Lattice parameter c, lattice thermal conductivity at 300 K and volume per atom of crystals of space group Pmn2_1

For 6 crystals of space group Pmn2_1 we calculated the lattice parameter c, lattice thermal conductivity at 300 K and volume per atom with PET-OMat-S, using UPET. The results are collected in the table below.

```
crystal,c (Å),lattice thermal conductivity at 300 K (W/(m K)),volume per atom (Å³)
HfGeO4,4.655,10.31,11.22
ZrGeO4,4.673,7.60,11.42
GaAlP2,6.388,38.13,20.89
TiGeO4,4.574,6.44,10.24
GaAlSb2,7.212,23.83,30.14
GaAlN2,5.129,114.28,11.18
```

The highest lattice thermal conductivity at 300 K in the table belongs to GaAlN2, and the lowest lattice thermal conductivity at 300 K belongs to TiGeO4. The table shows a positive tendency between lattice parameter c and lattice thermal conductivity at 300 K. A larger lattice parameter c mostly comes with a higher lattice thermal conductivity at 300 K. When GaAlSb2 and GaAlN2 are compared, the tendency is reversed: GaAlSb2 has the larger lattice parameter c, 7.212 Å against 5.129 Å, yet its lattice thermal conductivity at 300 K is lower, 23.83 W/(m K) against 114.28 W/(m K).